This page collects 10 sheets that contain platinum together with their layer spacing, mean nearest-neighbour distance and electron affinity, which we calculated with PBE+D3(BJ) using VASP.

```
crystal                             form  layer spacing (Å)  mean nearest-neighbour distance (Å)  electron affinity (eV)
NiPtO4                          2 layers             4.4039                                 1.93                   6.787
PtO2                            5 layers             4.2579                                 2.05                   5.558
PtS2                            5 layers             4.7119                                 2.39                   4.903
Pt3SnS8                         2 layers             5.0656                                 2.41                   4.873
HfPtS4                          2 layers             5.5653                                 2.43                   5.104
Pt3Se4S2                        2 layers             4.9315                                 2.46                   4.606
Pt5Se8S2                        2 layers             4.9789                                 2.47                   4.601
PtSe2      parallel, Se over a deeper Se             4.9799                                 2.52                   4.564
Pt4SnSe10                       2 layers             5.1948                                 2.53                   4.630
PtTe2               parallel, Te over Te             6.5846                                 2.69                   4.171
```

Sorting the table by mean nearest-neighbour distance shows the electron affinity mostly falling, so crystals with a larger mean nearest-neighbour distance usually have a smaller electron affinity. One exception to this is Pt4SnSe10, which has a larger mean nearest-neighbour distance than Pt5Se8S2 (2.53 Å against 2.47 Å), yet its electron affinity of 4.630 eV is larger than the 4.601 eV of Pt5Se8S2. NiPtO4 shows the largest electron affinity in this set, 6.787 eV, and PtTe2 the smallest, 4.171 eV.